The densities of states near the Fermi level given here for 13 crystals that contain bismuth come from LDA calculations in Quantum ESPRESSO. Mean atomic masses follow from the formulas, not from the calculations.

```json
[
  {"crystal": "AlNi2Bi", "structure": "Pmn2_1", "DOS within 0.2 eV of the Fermi level (states/eV per atom)": 0.54, "mean atomic mass (u)": 88.3},
  {"crystal": "AlGa4Bi3P2", "structure": "R3m", "DOS within 0.2 eV of the Fermi level (states/eV per atom)": 0.14, "mean atomic mass (u)": 99.5},
  {"crystal": "Bi4Te3S3", "structure": "Immm", "DOS within 0.2 eV of the Fermi level (states/eV per atom)": 0.63, "mean atomic mass (u)": 131.5},
  {"crystal": "YBi", "structure": "rock salt", "DOS within 0.2 eV of the Fermi level (states/eV per atom)": 0.15, "mean atomic mass (u)": 148.9},
  {"crystal": "GaIn3Bi4", "structure": "P-43m", "DOS within 0.2 eV of the Fermi level (states/eV per atom)": 0.10, "mean atomic mass (u)": 156.3},
  {"crystal": "Au2BiSb", "structure": "P4/mmm", "DOS within 0.2 eV of the Fermi level (states/eV per atom)": 0.49, "mean atomic mass (u)": 181.2},
  {"crystal": "SnPbBi2", "structure": "R3m", "DOS within 0.2 eV of the Fermi level (states/eV per atom)": 0.53, "mean atomic mass (u)": 186.0},
  {"crystal": "GaBi", "structure": "zinc blende", "DOS within 0.2 eV of the Fermi level (states/eV per atom)": 0.10, "mean atomic mass (u)": 139.4},
  {"crystal": "In4Bi3P", "structure": "Amm2", "DOS within 0.2 eV of the Fermi level (states/eV per atom)": 0.41, "mean atomic mass (u)": 139.6},
  {"crystal": "Tl2BiSb", "structure": "P-4m2", "DOS within 0.2 eV of the Fermi level (states/eV per atom)": 0.18, "mean atomic mass (u)": 184.9},
  {"crystal": "ScBi", "structure": "rock salt", "DOS within 0.2 eV of the Fermi level (states/eV per atom)": 0.20, "mean atomic mass (u)": 127.0},
  {"crystal": "Ca2TaBiO6", "structure": "P4/mmm", "DOS within 0.2 eV of the Fermi level (states/eV per atom)": 0.12, "mean atomic mass (u)": 56.6},
  {"crystal": "GeBiSbSe4", "structure": "R3m", "DOS within 0.2 eV of the Fermi level (states/eV per atom)": 0.37, "mean atomic mass (u)": 102.8}
]
```

- GaBi and In4Bi3P are close in mean atomic mass, at 139.4 u and 139.6 u, yet far apart in density of states near the Fermi level, at 0.10 states/eV per atom and 0.41 states/eV per atom.
- The mean atomic mass and the density of states near the Fermi level show no clear relation in this table.
- The density of states near the Fermi level averages 0.11 states/eV per atom among the 3 crystals that contain gallium and 0.36 states/eV per atom among the others.